## Table of mean nearest-neighbour distances for crystals that contain titanium

This table holds calculated mean nearest-neighbour distances for 19 crystals that contain titanium. The method was LDA, run in the unnamed plane-wave code. The mean atomic mass was worked out from the formula. The calculations did not produce it.

```
crystal              mean atomic mass (u)  mean nearest-neighbour distance (Å)
TiV2RuO8 (Imm2)                     31.57                               1.8370
TiVO4 (Cmmm)                        27.13                               1.9022
TiVO3 (R3c)                         29.36                               1.9487
YTiO3 (R3c)                         36.95                               2.0200
SrCaTiSnO6 (Pmm2)                   39.03                               2.0231
Ti2NbN3 (P-3m1)                     38.44                               2.1000
Ti3Nb3C4 (P3m1)                     47.04                               2.1067
TiNbN2 (C2/m)                       42.20                               2.1149
BaSrTiSnO6 (F-43m)                  48.75                               2.1216
BaNaTiBiO6 (F-43m)                  51.32                               2.1260
TiWC2 (R-3m)                        63.93                               2.1378
Sr2TiBiO6 (P4/mmm)                  52.81                               2.1404
HfTiNbN3 (P3m1)                     60.21                               2.1505
Ba3TiO5 (I4/mcm)                    59.98                               2.1902
TiSnS4 (I-4)                        49.14                               2.2724
Ti4Fe8SnC3 (Pm-3m)                  49.56                               2.3159
TiNbW2Se4S4 (P-6m2)                 79.38                               2.4669
Ti4W3MoSi8 (Pm)                     66.48                               2.4746
Ti2InAg (P4mm)                      79.61                               2.7754
```

Crystals with a larger mean nearest-neighbour distance mostly have a higher mean atomic mass as well. Check Ti4Fe8SnC3 and TiWC2 for yourself. Ti4Fe8SnC3 has the larger mean nearest-neighbour distance (2.3159 Å, against 2.1378 Å for TiWC2), yet its mean atomic mass (49.56 u) is lower than that of TiWC2 (63.93 u). The tendency fails for TiSnS4 and Sr2TiBiO6 too. With 2.2724 Å against 2.1404 Å, TiSnS4 has the larger mean nearest-neighbour distance. Its mean atomic mass, 49.14 u, is lower than the 52.81 u found for Sr2TiBiO6. TiNbN2 and TiWC2 have nearly the same mean nearest-neighbour distance, 2.1149 Å and 2.1378 Å. Their mean atomic mass differs clearly, 42.20 u against 63.93 u.